Here are 8 single layers with their energy above the bulk and ionisation energy, calculated with rVV10 using the unnamed code.

| crystal | energy above the bulk (J/m²) | ionisation energy (eV) |
|---|---|---|
| GeSbTe3 | 0.4 | 5.14 |
| SiSbTe3 | 0.4 | 5.19 |
| SbSe2 | 0.5 | 5.25 |
| AsSe2 | 0.4 | 5.35 |
| Sc4Te5Se | 0.4 | 5.36 |
| Nb3ReSe8 | 0.5 | 5.47 |
| BiSe2 | 0.5 | 5.49 |
| PdS2 | 0.5 | 5.72 |

There is a tendency for a higher energy above the bulk to come with a higher ionisation energy. Compare SbSe2 with Sc4Te5Se. The energy above the bulk of SbSe2 is higher (0.5 J/m² against 0.4 J/m²), and still its ionisation energy of 5.25 eV is lower than that of Sc4Te5Se, which is 5.36 eV. Averaged over the 3 crystals that contain antimony, the ionisation energy comes to 5.19 eV. For the rest it is 5.48 eV.